Electron affinity and ionisation energy of films that contain nitrogen

The table lists the electron affinity and ionisation energy of 10 films that contain nitrogen, calculated with WC in SIESTA 5.4.2. The calculations used crystal structures that had been relaxed with PBE.

| crystal | crystal structure | film | electron affinity (eV) | ionisation energy (eV) |
|---|---|---|---|---|
| Ge3N4(0001) | P6_3/m | 6.2 Å | 5.163 | 6.107 |
| Mg2SiSnN4(100) | I-4 | 9.5 Å | 5.130 | 5.156 |
| Ge2N2O(010) | Cmc2_1 | 5.8 Å | 4.981 | 6.376 |
| GaIn2As2N(100) | Imm2 | 5.9 Å | 4.155 | 4.830 |
| BN(11-20) | wurtzite | 3.8 Å | 4.133 | 6.259 |
| Ga3AlN4(010) | Cm | 4.8 Å | 4.118 | 5.503 |
| AlGa2N3(11-20) | P3m1 | 6.4 Å | 3.899 | 5.731 |
| YSc3Al2In3N9(010) | – | 7 Å, Al at the surface | 3.898 | 4.650 |
| YScN2(110) | P4/mmm | 7.1 Å | 2.841 | 2.930 |
| YN(001) | rock salt | 9.8 Å | 2.731 | 2.916 |

The ionisation energy tends to increase with the electron affinity: crystals whose electron affinity is larger mostly have a higher ionisation energy. Mg2SiSnN4(100) and BN(11-20) do not follow this trend. Mg2SiSnN4(100) has the larger electron affinity (5.130 eV against 4.133 eV), but its ionisation energy is lower (5.156 eV against 6.259 eV). Of the crystals in the table, Ge2N2O(010) has the highest ionisation energy (6.376 eV) and YN(001) the lowest ionisation energy (2.916 eV).